This table gives calculated volume per atom, density, elastic constant C44 and elastic constant C33 of 9 crystals of space group R-3c that contain oxygen. The calculations were done with MACE-MPA-0 in MACE.

| crystal | volume per atom (Å³) | density (g/cm³) | C44 (GPa) | C33 (GPa) |
|---|---|---|---|---|
| YTiO3 | 11.771 | 5.2 | 71.03 | 197 |
| ScAlO3 | 9.648 | 4.1 | 82.80 | 288 |
| ScTiO3 | 10.947 | 4.3 | 49.70 | 112 |
| Ga2O3 | 9.960 | 6.3 | 70.54 | 302 |
| ScBO3 | 10.315 | 3.3 | 64.82 | 177 |
| ScInO3 | 12.752 | 5.4 | 59.89 | 158 |
| Al2O3 | 8.737 | 3.9 | 131.81 | 437 |
| Na3AgO2 | 16.335 | 3.5 | 5.97 | 133 |
| ScGaO3 | 12.000 | 4.5 | 62.90 | 149 |

At 131.81 GPa, the elastic constant C44 of Al2O3 is the highest in the table. At 5.97 GPa, that of Na3AgO2 is the lowest. In general, the elastic constant C33 increases with the elastic constant C44, though not in every case. YTiO3 and Ga2O3 go against this. YTiO3 has the higher elastic constant C44 (71.03 GPa against 70.54 GPa), yet its elastic constant C33, 197 GPa, is lower than that of Ga2O3, 302 GPa. No steady trend in elastic constant C44 appears down the group: ScBO3 64.82 GPa, ScAlO3 82.80 GPa, ScGaO3 62.90 GPa, ScInO3 59.89 GPa.